**Change in volume per atom, density of states near the Fermi level, distance to the site's neighbours and substitution energy in a set of indium-doped crystals**

Calculations with PBEsol in the unnamed plane-wave code provide the change in volume per atom, density of states near the Fermi level, distance to the site's neighbours and substitution energy of 13 indium-doped crystals, which are given in the table below.

```
crystal,crystal structure,defect,change in volume (%),DOS within 0.4 eV of the Fermi level (states/eV per atom),mean distance to neighbours (Å),substitution energy (eV)
MgGa3Ni4,R-3m,"In-doped, cell of 32 atoms",1.689,0.5,2.576,0.9
Ni2SiGe,P2_1/m,"In-doped, cell of 32 atoms",2.267,0.3,2.519,1.3
Ge3Sn2,Cm,"In-doped, cell of 30 atoms",1.250,0.1,2.676,0.4
ZrTiSi2,Pmc2_1,"In-doped, cell of 32 atoms",2.079,0.4,2.749,2.2
Ag5HgSn2,Pm,"In-doped, cell of 32 atoms",-0.377,0.3,2.980,-0.2
TaMo3N4,P-3m1,"In-doped, cell of 32 atoms",1.891,0.3,2.341,3.2
AlCo,CsCl type,"In-doped, cell of 32 atoms",2.017,0.5,2.520,2.1
Cu5Au3Sn8,P2/m,"In-doped, cell of 32 atoms",-0.250,0.3,2.774,0.0
SiGe2Sn,R3m,"In-doped, cell of 32 atoms",1.531,0.1,2.582,0.2
Al5Mo,P6_322,"In-doped, cell of 36 atoms",1.284,0.2,2.833,1.0
SiGeSn2,P3m1,"In-doped, cell of 32 atoms",-0.201,0.2,2.597,0.2
ZrHfSi2,P2_1/m,"In-doped, cell of 32 atoms",1.906,0.3,2.793,2.1
PdSe2,Pa-3,"In-doped, cell of 24 atoms",3.541,0.6,2.775,0.4
```

In-doped PdSe2 shows the largest change in volume per atom in the table (3.541 %), while the smallest belongs to In-doped Ag5HgSn2 (-0.377 %). On the whole, the crystals with the larger change in volume per atom are also those with the higher substitution energy. Not every pair follows this pattern. For In-doped PdSe2 the change in volume per atom is 3.541 % and for In-doped TaMo3N4 it is 1.891 %, so In-doped PdSe2 has the larger change in volume per atom, yet the substitution energy of In-doped PdSe2, 0.4 eV, is lower than the 3.2 eV of In-doped TaMo3N4. The 5 crystals that contain tin have a mean change in volume per atom of 0.391 %, while the others have one of 2.084 %. Here the defects are neutral, and the energies are for atoms exchanged with the pure elements.